### Calculated shear modulus and longitudinal speed of sound: crystals that contain oxygen

The table lists shear modulus and longitudinal speed of sound for 10 crystals that contain oxygen, calculated with PBE+D3 in CP2K 2026.2.

```
crystal  structure  shear modulus (GPa)  longitudinal speed of sound (km/s)
LuBiO3        P3m1                   26                               4.054
Ba2O3       I4_1md                   25                               4.060
CdO      rock salt                   44                               4.826
MgCd3O4      Pm-3m                   54                               5.395
ZnO       P4_2/mnm                   29                               5.498
ZnO       wurtzite                   38                               5.706
MgCdO2      P4/mmm                   67                               6.169
TeSO6          R-3                  119                               7.237
Mg3CdO4      Pm-3m                   86                               7.292
MgO      rock salt                  127                               9.611
```

MgO has the highest shear modulus in the table (127 GPa), Ba2O3 the lowest (25 GPa). Crystals with a higher longitudinal speed of sound mostly have a higher shear modulus as well. The tendency does not hold for ZnO (P4_2/mnm) and CdO. Although the longitudinal speed of sound of ZnO (P4_2/mnm) (5.498 km/s) is higher than that of CdO (4.826 km/s), its shear modulus (29 GPa) is lower than that of CdO (44 GPa).